**Crystals that contain carbon compared by formation energy, mean nearest-neighbour distance and density**

This table holds formation energy, mean nearest-neighbour distance and density for 11 crystals that contain carbon. The values come from PET-OMat-S calculations in UPET 0.3.1. Mean atomic masses are taken from the formula and were not calculated.

```
crystal     structure  formation energy (eV/atom)  mean nearest-neighbour distance (Å)  mean atomic mass (u)  density (g/cm³)
Si2Ge2SnC       I-4m2                        0.39                                 2.26                    55            4.734
HgRu3C          Pm-3m                        0.39                                 2.22                   103           12.411
SiGe3Sn3C         R3m                        0.33                                 2.28                    77            5.333
Hf2Si2Ge3C       Amm2                        0.21                                 2.21                    80            6.664
Si3SnC2         I-4m2                        0.18                                 2.09                    38            4.078
SiGe2C3          P3m1                        0.17                                 1.94                    35            4.996
Co4BC            I422                        0.08                                 2.10                    43            8.379
TiSi4C5         I-4m2                       -0.17                                 1.91                    22            3.310
Ta4NbC5        I4/mmm                       -0.62                                 2.23                    88           12.924
TiTa2C3          C2/m                       -0.77                                 2.19                    74           11.294
Hf4Ti3C3N4       I4mm                       -1.43                                 2.17                    68            9.993
```

The mean nearest-neighbour distance is largest for SiGe3Sn3C (2.28 Å) and smallest for TiSi4C5 (1.91 Å). Crystals with a larger mean nearest-neighbour distance mostly have a higher mean atomic mass. Compare Si2Ge2SnC and Hf2Si2Ge3C: the mean nearest-neighbour distance is 2.26 Å against 2.21 Å, the mean atomic mass 55 u against 80 u, so Si2Ge2SnC combines a larger mean nearest-neighbour distance with a mean atomic mass that is lower.